**Calculated elastic constant C33 and formation energy for crystals of space group R-3m**

This table lists the elastic constant C33 and formation energy of 11 crystals of space group R-3m, as calculated with MACE-MPA-0 in MACE.

| crystal | C33 (GPa) | formation energy (eV/atom) |
|---|---|---|
| SrCaBr4 | 35.09 | -2.2086 |
| MnCdS2 | 108.05 | -0.5164 |
| In3AgO2 | 34.30 | -0.4561 |
| Al2Cu3Rh3 | 244.96 | -0.3013 |
| CaAg4As2 | 69.73 | -0.2948 |
| TaNbMn2Ru4 | 401.82 | -0.2526 |
| Zn4CdAu2Pt | 140.73 | -0.2282 |
| Ti2InFe4As | 268.50 | -0.1951 |
| MnFeCo3Ni3 | 373.10 | -0.0354 |
| Co2NiPd | 305.73 | 0.0583 |
| CoNiCu2 | 299.12 | 0.0730 |

In most cases, the crystals whose formation energy is higher also have a higher elastic constant C33. Compared with TaNbMn2Ru4, CoNiCu2 has the higher formation energy (0.0730 eV/atom against -0.2526 eV/atom), yet its elastic constant C33, at 299.12 GPa against 401.82 GPa, is lower.

Formation energy ranges from -2.2086 eV/atom for SrCaBr4 to 0.0730 eV/atom for CoNiCu2. Formation energy averages 0.0320 eV/atom among the 3 crystals that contain cobalt and -0.5566 eV/atom among the others. As with all such calculations, the results say nothing about whether every crystal here can be made, and some are only on paper.